The table contains 6 crystals of space group P-62m that contain germanium. For each crystal it shows the formation energy and lattice parameter a, calculated with PET-MAD-S 1.6 in UPET.

| crystal | formation energy (eV/atom) | a (Å) |
|---|---|---|
| K4GeCS6 | -0.8822 | 6.89 |
| Y3GeF5 | -3.3188 | 6.93 |
| Ta3V7Ge6 | -0.3929 | 7.38 |
| TiPdGe | -0.7098 | 6.54 |
| HfRhGe | -0.9302 | 6.58 |
| ScAgGe | -0.6076 | 6.89 |

The lattice parameter a is largest for Ta3V7Ge6, at 7.38 Å, and smallest for TiPdGe, at 6.54 Å. In this table, the lattice parameter a and the formation energy show no clear relation.